# Calculated substitution energy and density of states near the Fermi level of point defects in crystals that contain phosphorus

Listed below are 6 point defects in crystals that contain phosphorus with their substitution energy and density of states near the Fermi level. The values were calculated in VASP at the PBEsol level.

```
crystal	crystal structure	defect	substitution energy (eV)	DOS within 0.4 eV of the Fermi level (states/eV per atom)
AlGa4P2N3	R3m	Si-doped, cell of 30 atoms	3.0	0.1
B4PN3	Pmm2	C-doped, cell of 32 atoms	-1.9	0.0
Hf3P2	Pnma	Nb-doped, cell of 40 atoms	0.6	0.5
WP2	Cmc2_1	Sn-doped, cell of 36 atoms	2.0	0.2
Ga3PN2	P3m1	Ge-doped, cell of 36 atoms	1.0	0.1
AlIn3PN3	P3m1	Pb-doped, cell of 32 atoms	2.1	0.2
```

Within this table, no clear connection was found between the substitution energy of a crystal and its density of states near the Fermi level. The calculated substitution energy was highest for Si-doped AlGa4P2N3 (3.0 eV) and lowest for C-doped B4PN3 (-1.9 eV).

All defects were taken as neutral, with energies referred to atoms exchanged with the pure elements.